**Crystals of four elements: mean nearest-neighbour distance and density**

The table below lists mean nearest-neighbour distance and density for 8 crystals of four elements, calculated with PBEsol in the unnamed plane-wave code.

| crystal | mean nearest-neighbour distance (Å) | density (g/cm³) |
|---|---|---|
| V2GeO4F2 (Pnma) | 1.85 | 4.55 |
| SiGeSn2O8 (P2) | 1.85 | 6.39 |
| AlFeBi2O6 (P4/mmm) | 2.04 | 9.24 |
| BaSr2Hf3O9 (P-3m1) | 2.22 | 7.83 |
| AlGaAg2S4 (Ama2) | 2.30 | 4.35 |
| InCu4Sn2Sb (I4/mmm) | 2.66 | 7.93 |
| AlIn3Sb3As (Amm2) | 2.69 | 5.35 |
| Ba2MgInGe2 (Pmm2) | 2.96 | 5.11 |

Density and mean nearest-neighbour distance show no clear relation in this table. Density ranges from 4.35 g/cm³ for AlGaAg2S4 to 9.24 g/cm³ for AlFeBi2O6. Not all of these crystals are necessarily makeable. The calculations don't address that, and some exist only on paper.